### Calculated change in volume per atom and distance to the site's neighbours of point defects in crystals that contain aluminium

Listed below are the change in volume per atom and distance to the site's neighbours of 7 point defects in crystals that contain aluminium, as calculated in Quantum ESPRESSO 7.5 with PBEsol.

```
crystal    crystal structure                      defect  change in volume (%)  mean distance to neighbours (Å)
Al3Pt2                 P-3m1  Ge-doped, cell of 30 atoms                   0.2                            2.816
Al2CdS4                  I-4  In-doped, cell of 35 atoms                   1.5                            2.654
Sc3AlInN5               I4mm                       10% C                   1.2                            2.281
AlGa5N6                 P3m1                     16.7% O                   2.8                            2.032
GaAlN2                  P3m1                       25% O                   3.4                            1.978
ScAlN2                  P3m1                    16.7% Si                  -0.1                            1.904
AlF3                    R-3c  Ga-doped, cell of 32 atoms                   0.7                            1.880
```

Among these crystals, the change in volume per atom is largest for GaAlN2 with 25% O (3.4 %) and smallest for ScAlN2 with 16.7% Si (-0.1 %). Within this table, the change in volume per atom and the distance to the site's neighbours show no clear relation to each other.